Below are 17 crystals that contain oxygen with their band gaps. The values come from calculations with r2SCAN+rVV10, run in the unnamed code. Mean atomic mass is fixed by the formula. It is not an output of the calculations.

```
crystal     structure  mean atomic mass (u)  band gap (eV)
MgO2H2          P-3m1                    12           5.25
SiO2           Cmc2_1                    20           6.44
SiO2         P4_12_12                    20           6.35
MgO              R-3m                    20           5.00
Na2O     antifluorite                    21           2.61
TiO2             Pbcn                    27           3.06
CaO          P6_3/mmc                    28           3.56
GeO2           rutile                    35           2.57
ZrO2             Pnma                    41           4.70
HfSiO4       I4_1/amd                    45           6.02
SrO         NiAs type                    52           3.52
LuAsO4       I4_1/amd                    52           4.70
WO3             Pm-3m                    58           0.95
Ta2O5            C2/m                    63           2.58
SnO            P4/nmm                    67           0.02
Pb3O4            Pbam                    98           1.26
HgO            P3_221                   108           1.58
```

The largest value of the band gap is 6.44 eV, for SiO2 (Cmc2_1). The smallest is 0.02 eV, for SnO. Crystals with a larger band gap mostly have a lower mean atomic mass. Compare HfSiO4 and Na2O. HfSiO4 has a larger band gap, 6.02 eV against 2.61 eV. Yet its mean atomic mass is higher, 45 u against 21 u. The band gap of Na2O is 2.61 eV, that of Ta2O5 is 2.58 eV. These are almost equal. The mean atomic mass, however, is 21 u for Na2O and 63 u for Ta2O5.